The density and lattice parameter a of 8 crystals with the cubic Laves structure were calculated with PBEsol in the unnamed plane-wave code and are gathered in the table that follows. Unlike the other columns, the mean atomic mass comes from the formula alone and not from the calculations.

```json
[
  {"crystal": "BiAu2", "density (g/cm³)": 16.0, "mean atomic mass (u)": 201, "a (Å)": 7.94},
  {"crystal": "PbAu2", "density (g/cm³)": 15.9, "mean atomic mass (u)": 200, "a (Å)": 7.95},
  {"crystal": "NbCo2", "density (g/cm³)": 9.5, "mean atomic mass (u)": 70, "a (Å)": 6.65},
  {"crystal": "CsBi2", "density (g/cm³)": 8.2, "mean atomic mass (u)": 184, "a (Å)": 9.63},
  {"crystal": "ZrZn2", "density (g/cm³)": 7.6, "mean atomic mass (u)": 74, "a (Å)": 7.28},
  {"crystal": "ZrV2", "density (g/cm³)": 6.7, "mean atomic mass (u)": 64, "a (Å)": 7.26},
  {"crystal": "TiBe2", "density (g/cm³)": 3.4, "mean atomic mass (u)": 22, "a (Å)": 6.37},
  {"crystal": "ScAl2", "density (g/cm³)": 3.1, "mean atomic mass (u)": 33, "a (Å)": 7.53}
]
```

No crystal here exceeds CsBi2 in lattice parameter a, and none falls below TiBe2, whose value of 6.37 Å compares with 9.63 Å for CsBi2. Crystals with a higher mean atomic mass tend to have a larger lattice parameter a as well, though the trend is not strict.

Not every pair follows it, however. For BiAu2 the mean atomic mass is 201 u and for CsBi2 it is 184 u, so BiAu2 has the higher mean atomic mass, but its lattice parameter a of 7.94 Å is smaller than the 9.63 Å found for CsBi2. The same pattern is broken again by NbCo2 and ScAl2. Here NbCo2 shows the higher mean atomic mass (70 u, while ScAl2 has 33 u), and still the lattice parameter a of NbCo2, 6.65 Å, is smaller than the 7.53 Å of ScAl2.